For 10 crystals of space group P6/mmm, volume per atom and formation energy as calculated with MACE-MPA-0 using MACE.

\begin{tabular}{lrr}
\hline
crystal & volume per atom (Å³) & formation energy (eV/atom) \\
\hline
Cs2Mg3SeN2 & 34.1 & -0.229 \\
ThAu2 & 23.0 & -0.717 \\
ThZn2 & 21.3 & -0.283 \\
YMn6Sn6 & 18.5 & -0.183 \\
CoAgRu2 & 17.0 & 1.146 \\
LaCo5 & 14.6 & -0.015 \\
ScMn6Ge6 & 14.2 & -0.355 \\
YCo5 & 13.8 & -0.104 \\
ScCo5 & 13.0 & -0.106 \\
LaNi3B2 & 12.0 & -0.367 \\
\hline
\end{tabular}

Cs2Mg3SeN2 has the largest volume per atom (34.1 Å³), and LaNi3B2 has the smallest volume per atom (12.0 Å³). Formation energy shows no clear dependence on volume per atom among these crystals. With one element replaced down its group (ScCo5 13.0 Å³, YCo5 13.8 Å³, LaCo5 14.6 Å³), volume per atom goes up at each step.